# Films with (110) faces that contain nitrogen compared by electron affinity, band gap and ionisation energy

This table summarises the electron affinity, band gap and ionisation energy of 8 films with (110) faces that contain nitrogen. The values are not measured but were calculated with PBE in VASP. Relaxation of the crystal structures was carried out in advance with PBEsol.

| crystal | crystal structure | film | electron affinity (eV) | band gap (eV) | ionisation energy (eV) |
|---|---|---|---|---|---|
| ScIn2N3(110) | – | 11 Å, Sc at the surface | 2.844 | 0.6 | 3.473 |
| Sc4InN5(110) | C2/m | 12.1 Å | 2.987 | 0.9 | 3.899 |
| Sc3In2N5(110) | C2/m | 9.1 Å | 3.233 | 0.7 | 3.970 |
| Sc2AlGaN4(110) | P4/mmm | 10.8 Å | 3.302 | 0.4 | 3.732 |
| BN(110) | – | 8 Å, B at the surface | 4.127 | 2.5 | 6.577 |
| GaN(110) | zinc blende | 9.6 Å | 4.168 | 1.6 | 5.772 |
| InN(110) | zinc blende | 7.1 Å | 4.602 | 0.6 | 5.250 |
| AlIn2N3(110) | – | 11 Å, Al at the surface | 4.890 | 0.3 | 5.239 |

The electron affinity is largest for AlIn2N3(110), at 4.890 eV, and smallest for ScIn2N3(110), at 2.844 eV. Crystals with a higher ionisation energy tend, on the whole, to have a larger electron affinity as well. One departure concerns BN(110) and AlIn2N3(110). With an ionisation energy of 6.577 eV, BN(110) exceeds AlIn2N3(110) (5.239 eV), while its electron affinity, at 4.127 eV, is smaller than that of AlIn2N3(110), at 4.890 eV.